Density, Debye temperature and shear modulus of crystals that contain selenium

We calculated the density, Debye temperature and shear modulus of 7 crystals that contain selenium with PET-OMAD-S, using UPET 0.3.1. The results are listed below.

```
crystal                     density (g/cm³)  elastic Debye temperature (K)  shear modulus (GPa)
Pd4Te5Se3 (P3m1)                       8.19                            204                   24
InAgTeSe (P1)                          7.45                            208                   24
LaGaSe3 (cubic perovskite)             6.06                            237                   26
Zn8Te4SeS3 (I-4m2)                     5.27                            265                   28
Ca3PbSe4 (Pm-3m)                       5.09                            266                   29
ZrSe (WC type)                         7.27                            402                   78
Zr8TeSe3N8 (Imm2)                      6.54                            452                   75
```

The shear modulus and the Debye temperature tend to rise together: a higher shear modulus usually comes with a higher Debye temperature. The tendency does not hold for ZrSe and Zr8TeSe3N8. Although ZrSe has a higher shear modulus (78 GPa against 75 GPa), its Debye temperature of 402 K is lower than the 452 K of Zr8TeSe3N8.